The following 12 crystals that contain barium were calculated with LDA in VASP, and the table gives their maximum atomic spin moments. The crystal structures had been relaxed with r2SCAN before these calculations. The column of mean atomic mass is included for reference and is determined by composition alone.

```
crystal,mean atomic mass (u),max. spin moment of an atom (μB)
Ba2Fe2Se2Br2O (I4/mmm),80.0,3.4
Ba2Fe2Se2OF2 (I4/mmm),66.5,3.3
Ba2GaOsO6 (Fm-3m),63.1,1.6
Ba2Fe2H2Se2O (I4/mmm),62.5,3.3
Ba2LaRuO6 (C2/m),61.1,1.9
Ba2LaRuO6 (P-1),61.1,1.9
Ba2LaRuO6 (R-3),61.1,1.9
Ba2NbRuO6 (Fm-3m),56.5,0.7
Ba6Ni5O15 (R32),52.2,1.4
BaNi3O4 (Cmmm),47.2,0.7
BaYFe2O5 (P4/mmm),46.4,3.0
BaSrZrVO6 (F-43m),46.3,0.8
```

In general, the maximum atomic spin moment is larger where the mean atomic mass is higher. The relation is a tendency, not a rule. A counterexample is Ba2GaOsO6 against BaYFe2O5: its mean atomic mass is higher (63.1 u against 46.4 u), but its maximum atomic spin moment of 1.6 μB is smaller than the 3.0 μB of BaYFe2O5. A similar mean atomic mass does not imply a similar maximum atomic spin moment: BaYFe2O5 and BaSrZrVO6 have mean atomic masses of 46.4 u and 46.3 u, but maximum atomic spin moments of 3.0 μB and 0.8 μB.